## Outward shift of the neighbours, gap between filled and empty levels and maximum shift of a host atom across point defects in crystals that contain sulfur

The table lists the outward shift of the neighbours, gap between filled and empty levels and maximum shift of a host atom of 12 point defects in crystals that contain sulfur, which we calculate with rev-vdW-DF2 in VASP.

```
crystal	crystal structure	defect	mean outward shift of neighbours (Å)	gap between filled and empty levels (eV)	max. shift of a host atom (Å)
Ga8Te2Se3S3	P1	Te vacancy (site 2 of 2), cell of 31 atoms	-0.319	0.25	0.39
HfSeS	P3m1	Hf vacancy (site 5 of 5), cell of 44 atoms	-0.229	0.19	0.90
Mo2TeSeS2	P3m1	Mo-on-Se antisite (site 2 of 2), cell of 36 atoms	-0.117	0.00	0.12
PtSnSe2S2	P3m1	Pt-on-Se antisite (site 1 of 2), cell of 24 atoms	-0.093	0.58	0.15
WMo3S8	Pmm2	S vacancy (site 1 of 4), cell of 23 atoms	-0.037	0.42	0.05
W3Se2S4	Cm	S vacancy (site 3 of 4), cell of 26 atoms	-0.034	0.63	0.08
W2TeSeS2	P3m1	W vacancy (next to 3 S and 3 Se), cell of 23 atoms	-0.001	0.00	0.13
PdPtSe2S2	P-1	S vacancy (next to 2 Pt and 1 S), cell of 23 atoms	0.029	0.16	0.54
SnSeS	P3m1	S vacancy, cell of 26 atoms	0.076	0.30	0.80
SbS	P-3m1	Sb vacancy (site 1 of 3), cell of 35 atoms	0.091	0.00	0.32
Mo2Te2SeS	P3m1	S-on-Mo antisite (next to 3 S and 3 Te), cell of 24 atoms	0.100	0.00	0.13
ZrSeS	P3m1	Se vacancy, cell of 26 atoms	0.305	0.00	0.30
```

Across the table, the gap between filled and empty levels does not follow the maximum shift of a host atom in any clear way. Crystals that contain tungsten, 3 in number, reach a mean maximum shift of a host atom of 0.09 Å, while the others reach 0.41 Å. The maximum shift of a host atom ranges from 0.05 Å for the S vacancy in WMo3S8 to 0.90 Å for the Hf vacancy in HfSeS.